# Films that contain titanium compared by work function and density of states near the Fermi level

This table covers 13 films that contain titanium and gives work function and density of states near the Fermi level for each. The values come from PBEsol calculations run in CP2K 2026.2. The structures were relaxed beforehand with PBE.

| crystal | crystal structure | film | work function (eV) | DOS within 0.2 eV of the Fermi level (states/eV per atom) |
|---|---|---|---|---|
| Hf2TiN3(001) | I4/mmm | 13.5 Å | 2.5 | 0.36 |
| TiN(001) | rock salt | 4.2 Å | 2.7 | 0.52 |
| Zr3Ti2N5(100) | C2/m | 14.2 Å | 2.9 | 0.46 |
| Zr2TiC3(001) | Immm | 9.7 Å | 3.1 | 0.24 |
| Ti2NbN3(100) | C2/m | 19.4 Å | 3.2 | 0.43 |
| HfTiCN(11-20) | R3m | 9.5 Å | 3.4 | 0.41 |
| ZrTiSi4(110) | F222 | 4.3 Å | 3.7 | 0.45 |
| Hf2TiWC4(010) | C2/m | 7.9 Å | 3.8 | 0.30 |
| TiTaS2(100) | Imm2 | 4.9 Å | 4.1 | 0.54 |
| Ti2W5Si5Ge3(100) | – | 8 Å, Ti at the surface | 4.2 | 0.58 |
| TiSi(001) | Pnma | 5.0 Å | 4.4 | 1.23 |
| TiMoN2(10-10) | P-3m1 | 7.4 Å | 4.5 | 0.58 |
| TiNiSi2(100) | Pmn2_1 | 3.8 Å | 4.7 | 0.63 |

Sort the rows by work function, and the density of states near the Fermi level mostly rises along with it. Hf2TiWC4(010) and TiN(001) go against this. Hf2TiWC4(010) has the larger work function (3.8 eV against 2.7 eV) but the lower density of states near the Fermi level (0.30 states/eV per atom against 0.52 states/eV per atom). Here too the tendency fails. The work function of HfTiCN(11-20) (3.4 eV) is larger than that of Zr3Ti2N5(100) (2.9 eV), but the density of states near the Fermi level of HfTiCN(11-20) (0.41 states/eV per atom) is lower than that of Zr3Ti2N5(100) (0.46 states/eV per atom). At the top for work function stands TiNiSi2(100), with 4.7 eV. At the bottom stands Hf2TiN3(001), with 2.5 eV.